A comparison of crystals of three elements by density and mean nearest-neighbour distance

My calculations with PBEsol in CP2K gave the density and mean nearest-neighbour distance of the 14 crystals of three elements shown in the table. The column with the mean atomic mass only depends on the formula, so it is not a calculated result.

\begin{tabular}{lrrrr}
\hline
crystal & structure & density (g/cm³) & mean nearest-neighbour distance (Å) & mean atomic mass (u) \\
\hline
LuNiBi & half-Heusler & 11.458 & 2.75 & 147.55 \\
RbAgI2 & P-3m1 & 5.084 & 3.21 & 111.78 \\
Cd4Se3S & P3m1 & 5.330 & 2.61 & 89.83 \\
ZnPbS2 & R-3m & 6.728 & 2.67 & 84.17 \\
Ta3WS8 & Cmmm & 7.081 & 2.39 & 81.93 \\
ScAuO2 & R-3m & 8.355 & 2.06 & 68.48 \\
RbAgCl2 & P4/mmm & 3.973 & 3.01 & 66.06 \\
La3YO6 & Cm & 6.419 & 2.34 & 60.16 \\
ZrRuN2 & R-3m & 8.723 & 2.18 & 55.08 \\
SrNbO3 & I4/mcm & 5.778 & 2.16 & 45.70 \\
HfSiO4 & I4\_1/a & 7.781 & 1.74 & 45.10 \\
Y2Al8Co & P4/mmm & 3.840 & 2.74 & 41.15 \\
Si2GeC & R3m & 3.902 & 2.04 & 35.20 \\
MgSiN2 & I-42d & 3.090 & 1.85 & 20.10 \\
\hline
\end{tabular}

There is a rough trend in the table. The crystals with a higher mean atomic mass usually also have a larger mean nearest-neighbour distance. For ScAuO2 and Y2Al8Co, the relation is reversed. The mean atomic mass of ScAuO2 is higher (68.48 u against 41.15 u), but its mean nearest-neighbour distance is smaller (2.06 Å against 2.74 Å). A further exception in my data is Cd4Se3S compared with RbAgCl2. Although the mean atomic mass of Cd4Se3S is higher (89.83 u, against 66.06 u for RbAgCl2), its mean nearest-neighbour distance is smaller, at 2.61 Å compared with 3.01 Å. I found the largest mean nearest-neighbour distance for RbAgI2, at 3.21 Å, while the smallest belongs to HfSiO4, at 1.74 Å.